Values of transverse speed of sound, Poisson's ratio and elastic constant C33 are given for 6 crystals that contain beryllium. They were obtained from MACE-MPA-0 calculations run in MACE.

<table>
<tr><th>crystal</th><th>structure</th><th>transverse speed of sound (km/s)</th><th>Poisson's ratio</th><th>C33 (GPa)</th></tr>
<tr><td>BaBe3O4</td><td>P-62c</td><td>3.99</td><td>0.271</td><td>244.1</td></tr>
<tr><td>Zn3Be2Se4S</td><td>R3m</td><td>2.61</td><td>0.295</td><td>136.9</td></tr>
<tr><td>Be3HgO4</td><td>I-42m</td><td>3.23</td><td>0.304</td><td>205.1</td></tr>
<tr><td>ZnBeCdSe3</td><td>P3m1</td><td>2.11</td><td>0.324</td><td>116.2</td></tr>
<tr><td>BeHgS2</td><td>R3m</td><td>2.08</td><td>0.326</td><td>144.3</td></tr>
<tr><td>Be2CdHgS4</td><td>P3m1</td><td>2.24</td><td>0.329</td><td>160.4</td></tr>
</table>

Crystals with a higher transverse speed of sound tend to have a higher elastic constant C33. The trend does not hold for Zn3Be2Se4S relative to BeHgS2: transverse speed of sound 2.61 km/s against 2.08 km/s, elastic constant C33 136.9 GPa against 144.3 GPa. The crystal with the higher transverse speed of sound thus has the lower elastic constant C33. The 3 crystals that contain sulfur have a mean elastic constant C33 of 147.2 GPa, the remaining ones 188.5 GPa.